Calculations with PBEsol in VASP provide the distance to the site's neighbours, substitution energy and change in volume per atom of 12 nickel-doped crystals, which are given in the table below.

| crystal | crystal structure | defect | mean distance to neighbours (Å) | substitution energy (eV) | change in volume (%) |
|---|---|---|---|---|---|
| TiNbAl3Co3 | R-3m | Ni-doped, cell of 32 atoms | 2.6669 | −0.2 | 0.3 |
| Zr3Au | Pm-3n | Ni-doped, cell of 32 atoms | 3.0024 | 1.4 | −0.7 |
| PtSn | NiAs type | Ni-doped, cell of 32 atoms | 2.6636 | 0.6 | −0.9 |
| Fe5Co3 | Im-3m | Ni-doped, cell of 32 atoms | 2.4413 | 0.3 | 0.0 |
| Ba2HfPbO6 | P4/mmm | Ni-doped, cell of 40 atoms | 1.9604 | 1.7 | −3.7 |
| AlCuIr | Pmmm | Ni-doped, cell of 24 atoms | 2.6861 | 0.3 | −0.4 |
| CsCo2As2 | I4/mmm | Ni-doped, cell of 25 atoms | 2.3192 | 0.3 | 0.3 |
| HfCo2Si2 | I4/mmm | Ni-doped, cell of 25 atoms | 2.2362 | 0.1 | 0.2 |
| Co | fcc | Ni-doped, cell of 27 atoms | 2.4547 | 0.0 | 0.0 |
| Li4RhH4 | I4/m | Ni-doped, cell of 36 atoms | 1.6407 | 1.0 | −1.6 |
| CoP | Pnma | Ni-doped, cell of 32 atoms | 2.4286 | 0.6 | 0.4 |
| VRh | P4/mmm | Ni-doped, cell of 32 atoms | 2.6136 | 0.4 | −0.8 |

In general, a higher substitution energy goes together with a smaller change in volume per atom. Compare Ni-doped CoP with Ni-doped Co. The substitution energy is higher for Ni-doped CoP (0.6 eV, against 0.0 eV), while the change in volume per atom of Ni-doped CoP is larger (0.4 %, against 0.0 %). Separating the 6 crystals that contain cobalt from the others gives mean substitution energies of 0.2 eV and 0.9 eV, respectively. The substitution energy is highest for Ni-doped Ba2HfPbO6, at 1.7 eV, and lowest for Ni-doped TiNbAl3Co3, at −0.2 eV.

The energies listed are for neutral defects, where atoms are exchanged with the pure elements.